**Crystals of space group P4mm compared by density of states near the Fermi level and Fermi velocity**

Take 9 crystals of space group P4mm. Their density of states near the Fermi level and Fermi velocity were worked out with LDA in FLEUR, and that is what the table shows. The starting point is a set of structures relaxed with PBE, a different method from the one behind these results. The mean atomic mass column is different from the others, since it comes straight from the formula rather than from any calculation.

```
crystal   DOS within 0.2 eV of the Fermi level (states/eV per atom)  mean Fermi velocity (×10⁵ m/s)  mean atomic mass (u)
TaCoPtRu                                                       1.04                           2.301                134.01
Ni2PdPt                                                        1.60                           2.438                104.72
CoNi2Cu                                                        1.14                           2.496                 59.97
Co2NiAg                                                        1.08                           2.750                 71.11
TaAlCoRu                                                       0.58                           2.833                 91.98
FeCo2Ni                                                        0.94                           3.092                 58.10
ZrInFeAu                                                       0.59                           3.418                114.71
TaNi2Si                                                        0.74                           3.536                 81.61
ZrInCoAu                                                       0.62                           3.605                115.49
```

- Looking across the table, a higher Fermi velocity tends to come with a lower density of states near the Fermi level.
- Compare TaNi2Si with TaAlCoRu. The Fermi velocity is higher for TaNi2Si (3.536 ×10⁵ m/s against 2.833 ×10⁵ m/s), but the density of states near the Fermi level of TaNi2Si is higher (0.74 states/eV per atom against 0.58 states/eV per atom).
- Of all the crystals here, the Fermi velocity is highest for ZrInCoAu (3.605 ×10⁵ m/s) and lowest for TaCoPtRu (2.301 ×10⁵ m/s).